Below are 19 films that contain molybdenum, each with its work function and density of states near the Fermi level as calculated with LDA in CP2K. The crystal structures were relaxed beforehand with PBEsol, a different method from the one used here.

```
crystal           crystal structure    film  work function (eV)  DOS within 0.2 eV of the Fermi level (states/eV per atom)
ZrMoN2(11-20)                 P-6m2   4.5 Å               3.843                                                      0.616
TiMoSi2(010)                  P-6m2   5.8 Å               4.017                                                      1.008
Ti2Mo2CN3(100)                 Imm2   7.2 Å               4.133                                                      0.522
AlMoSi(0001)                 P3_212   6.6 Å               4.496                                                      0.813
CrMoSi2(001)                   P2_1   4.7 Å               4.520                                                      0.876
CrMo3C2N2(11-20)              P-3m1   4.2 Å               4.520                                                      0.749
CrMoCN(11-20)                  P3m1   7.0 Å               4.536                                                      0.539
MoSiGe(110)                    I4mm   4.6 Å               4.659                                                      0.727
Ti2AlMo(110)                Heusler   6.7 Å               4.736                                                      1.123
Fe2MoB4(001)                   Immm   6.3 Å               4.747                                                      0.571
TiMoN2(10-10)                 P-3m1   4.9 Å               4.757                                                      0.522
VMoC(100)                     I-4m2   6.2 Å               4.768                                                      0.904
VCo2MoSi2(100)               Pmn2_1   7.1 Å               4.969                                                      1.065
MoAs(11-20)                P6_3/mmc   8.3 Å               4.976                                                      0.666
MoGe2(100)                     Pnma  12.6 Å               4.978                                                      0.483
Ni3Mo2P(10-10)             P6_3/mmc  12.2 Å               5.042                                                      1.079
MoSi(001)                     P2_13   4.8 Å               5.125                                                      0.683
MoSi2(100)                   I4/mmm   8.0 Å               5.136                                                      0.576
MoB2(11-20)                    R-3m   4.5 Å               5.333                                                      0.338
```

The density of states near the Fermi level ranges from 0.338 states/eV per atom for MoB2(11-20) up to 1.123 states/eV per atom for Ti2AlMo(110). Sorting by density of states near the Fermi level does not bring the work function into any clear order.